We calculated the volume per atom and density of 11 crystals of space group P2_13 with PBE in VASP. The results are collected in the table. Mean atomic masses are obtained from the chemical formula, not from the calculations.

| crystal | volume per atom (Å³) | mean atomic mass (u) | density (g/cm³) |
|---|---|---|---|
| WBi | 21.0 | 196.4 | 15.55 |
| AlPt | 14.8 | 111.0 | 12.42 |
| HfBr | 21.3 | 129.2 | 10.07 |
| BeCd | 15.3 | 60.7 | 6.60 |
| InSe | 25.9 | 96.9 | 6.20 |
| Ga | 18.7 | 69.7 | 6.19 |
| PdBr | 25.6 | 93.2 | 6.04 |
| Na3SbTe3 | 32.4 | 81.9 | 4.20 |
| SrB | 23.0 | 49.2 | 3.55 |
| P | 16.3 | 31.0 | 3.15 |
| NaSc | 28.5 | 34.0 | 1.98 |

Among these crystals, the density is highest for WBi, at 15.55 g/cm³, and lowest for NaSc, at 1.98 g/cm³. The density and the mean atomic mass tend to rise together: a higher density usually comes with a higher mean atomic mass. BeCd does not follow this tendency: its density is higher than that of PdBr (6.60 g/cm³ compared with 6.04 g/cm³), yet its mean atomic mass is lower (60.7 u compared with 93.2 u). The lower density of PdBr comes from its volume per atom of 25.6 Å³, compared with 15.3 Å³ for BeCd. This outweighs its heavier atoms.